Listed are 12 films with (110) faces with their work function, band gap and surface energy, as calculated with r2SCAN in GPAW 26.7.0.

```
crystal,crystal structure,film,work function (eV),band gap (eV),surface energy (J/m²)
SbO2(110),C2/c,10.1 Å,5.64,0.0,1.455
AuSn(110),CsCl type,7.4 Å,4.47,0.0,0.396
Mo6C5(110),C2/m,4.4 Å,3.92,0.0,2.255
CdO(110),rock salt,8.3 Å,4.89,0.0,1.511
HfAl(110),Cmcm,12.3 Å,3.20,0.0,2.310
ZrAu2(110),I4/mmm,12.5 Å,4.38,0.0,1.172
TaFeSb(110),half-Heusler,8.3 Å,4.19,0.0,2.220
NbFeSb(110),half-Heusler,6.2 Å,4.15,0.0,2.130
ZrHf2CN2(110),I4mm,6.8 Å,2.51,0.0,1.692
Ir(110),fcc,16.3 Å,4.94,0.0,3.068
VWSi4(110),C2/m,11.7 Å,5.02,0.0,2.320
TiAlCu2(110),Heusler,8.4 Å,4.62,0.0,1.933
```

There is no evident relation between the surface energy and the work function among the crystals listed. HfAl(110) and VWSi4(110) have nearly the same surface energy (2.310 J/m² and 2.320 J/m²) but clearly different work function (3.20 eV and 5.02 eV). Of the crystals listed, Ir(110) has the highest surface energy (3.068 J/m²) and AuSn(110) the lowest surface energy (0.396 J/m²).